For 8 crystals that contain nitrogen, the band gap and effective electron mass were calculated at the r2SCAN level using Quantum ESPRESSO 7.5. The results are collected in the following table. All structures had been relaxed with PBE+D3(BJ) before these calculations were made. The mean atomic mass column is derived from the formula of each crystal, not calculated.

| crystal | structure | band gap (eV) | electron mass (mₑ) | mean atomic mass (u) |
|---|---|---|---|---|
| HfTi3N4Cl4 | Cmm2 | 1.16 | 0.504 | 43.3 |
| AlB5P3N3 | Cm | 0.66 | 0.517 | 18.0 |
| ZrTi3N4Cl4 | Cmm2 | 1.20 | 0.516 | 36.1 |
| NaH2N | P4_2/ncm | 3.02 | 0.386 | 9.8 |
| AlB3PN3 | Pmm2 | 1.67 | 0.508 | 16.6 |
| ZrIN | Pmmn | 1.74 | 0.449 | 77.4 |
| LiH2N | P4_2/ncm | 3.97 | 0.513 | 5.7 |
| KH2N | P4_2/ncm | 3.03 | 0.415 | 13.8 |

The band gap ranges from 0.66 eV for AlB5P3N3 to 3.97 eV for LiH2N. A larger band gap mostly goes with a lower mean atomic mass in this table.

An exception: ZrIN has a larger band gap than AlB5P3N3 (1.74 eV and 0.66 eV), but the mean atomic mass of ZrIN, 77.4 u, is higher than that of AlB5P3N3, 18.0 u. Of the crystals in the table, 3 contain hydrogen. Their mean band gap is 3.34 eV, against 1.29 eV for the others.